### Calculated densities of states near the Fermi level for crystals that contain silicon

For 11 crystals that contain silicon, PBEsol calculations in Elk yield the densities of states near the Fermi level shown in the table. These calculations use structures previously relaxed with PBE. The mean atomic mass does not come from the calculations. It follows directly from the formula.

<table>
<tr><th>crystal</th><th>structure</th><th>mean atomic mass (u)</th><th>DOS within 0.2 eV of the Fermi level (states/eV per atom)</th></tr>
<tr><td>Co2Si</td><td>antifluorite</td><td>48.65</td><td>1.42</td></tr>
<tr><td>RuSi2</td><td>fluorite</td><td>52.41</td><td>0.77</td></tr>
<tr><td>ZrSi</td><td>Cmmm</td><td>59.65</td><td>0.50</td></tr>
<tr><td>Ni3PtSi4</td><td>R3</td><td>60.44</td><td>0.40</td></tr>
<tr><td>FeSi2</td><td>P4/mmm</td><td>37.34</td><td>0.38</td></tr>
<tr><td>SiC</td><td>WC type</td><td>20.05</td><td>0.29</td></tr>
<tr><td>NiSi</td><td>Pnma</td><td>43.39</td><td>0.29</td></tr>
<tr><td>SiC</td><td>Pmma</td><td>20.05</td><td>0.22</td></tr>
<tr><td>SrAl2Si2</td><td>P-3m1</td><td>39.55</td><td>0.15</td></tr>
<tr><td>MoSiGe</td><td>I4mm</td><td>65.55</td><td>0.14</td></tr>
<tr><td>RhSi</td><td>P2_1/c</td><td>65.50</td><td>0.10</td></tr>
</table>

Co2Si has the highest density of states near the Fermi level in the table, at 1.42 states/eV per atom, and RhSi the lowest, at 0.10 states/eV per atom. The density of states near the Fermi level gives no useful indication of the mean atomic mass here.